Computed values of formation energy, maximum zone-centre phonon frequency without LO shift and transverse speed of sound for crystals that contain barium

The formation energy, maximum zone-centre phonon frequency without LO shift and transverse speed of sound of 9 crystals that contain barium were obtained from MACE-MPA-0+D3(BJ) calculations run in MACE 0.3.16, and the results are tabulated here.

\begin{tabular}{lrrr}
\hline
crystal & formation energy (eV/atom) & max. phonon at Γ, no LO shift (cm⁻¹) & transverse speed of sound (km/s) \\
\hline
BaSrBi4O12 (P2/m) & -1.5894 & 588.6 & 2.02 \\
BaSrAs4O12 (P2/m) & -1.9979 & 726.1 & 3.32 \\
BaSrSO (P4/mmm) & -2.3748 & 227.5 & 2.64 \\
BaCaSn2O6 (P4/mmm) & -2.4082 & 774.0 & 3.69 \\
Ba2SrSn3O9 (Cmmm) & -2.4642 & 722.8 & 3.57 \\
Ba2CaTi3O9 (Cmmm) & -3.3093 & 790.1 & 4.32 \\
BaSrZr2O6 (Fm-3m) & -3.4477 & 801.1 & 4.00 \\
BaZrO3 (cubic perovskite) & -3.4671 & 497.8 & 3.84 \\
Ba3ZrHf2O9 (Cmmm) & -3.5701 & 759.8 & 3.59 \\
\hline
\end{tabular}

Where the formation energy was higher, the transverse speed of sound was usually lower. One counterexample was Ba2CaTi3O9, whose formation energy of -3.3093 eV/atom was higher than that of Ba3ZrHf2O9, at -3.5701 eV/atom. Its transverse speed of sound, 4.32 km/s, was nevertheless higher than the 3.59 km/s found for Ba3ZrHf2O9. Of the crystals in the table, Ba2CaTi3O9 had the highest transverse speed of sound, at 4.32 km/s, and BaSrBi4O12 the lowest, at 2.02 km/s.